Calculations with PBEsol in the unnamed code supplied the Debye temperature and Young's modulus of the 8 crystals of space group P4/mmm shown in the table.

| crystal | elastic Debye temperature (K) | Young's modulus (GPa) |
|---|---|---|
| CdPbSe2 | 211 | 70.56 |
| AuPd | 234 | 134.58 |
| CaPd5Se | 286 | 119.02 |
| Ta3WMo2 | 304 | 222.55 |
| TiCuRu2 | 410 | 222.37 |
| TaCo2Cu | 446 | 306.40 |
| HfTaNb2C4 | 659 | 533.75 |
| TiNbC2 | 876 | 532.68 |

Where the Debye temperature is higher, the Young's modulus is usually higher too. One departure from the trend concerns CaPd5Se and AuPd. The Debye temperature is 286 K for CaPd5Se and 234 K for AuPd, while the Young's modulus is 119.02 GPa and 134.58 GPa respectively, so the Young's modulus of CaPd5Se is lower. Of all entries, the highest Debye temperature belongs to TiNbC2 (876 K) and the lowest Debye temperature to CdPbSe2 (211 K).